**Table of volume per atom and transverse speed of sound for crystals that contain beryllium**

Here you will find 8 crystals that contain beryllium, each with its volume per atom and transverse speed of sound as calculated in UPET 0.3.1 at the PET-MAD-S 1.6 level.

| crystal | volume per atom (Å³) | transverse speed of sound (km/s) |
|---|---|---|
| MgBe4Se4S (Imm2) | 18.22 | 3.4 |
| Be2SiSnSb2As2 (P1) | 23.25 | 2.9 |
| MgBe7C4 (P-43m) | 7.55 | 7.4 |
| K2Be2SbAs (P-6m2) | 25.26 | 3.0 |
| BeAg2SnS4 (I-42m) | 21.15 | 2.2 |
| BeS (zinc blende) | 14.43 | 5.3 |
| Be2SiSnSbAs3 (P1) | 21.89 | 3.0 |
| ZnBeS2 (P3m1) | 17.01 | 3.7 |

The highest transverse speed of sound belongs to MgBe7C4, and the lowest to BeAg2SnS4. A larger volume per atom tends to come with a lower transverse speed of sound in this table. It does not hold for K2Be2SbAs and BeAg2SnS4. Here the crystal with the larger volume per atom, K2Be2SbAs (25.26 Å³ against 21.15 Å³), is also the one whose transverse speed of sound is higher (3.0 km/s against 2.2 km/s). For the 3 crystals that contain tin, the mean transverse speed of sound is 2.7 km/s, while the other crystals average 4.6 km/s.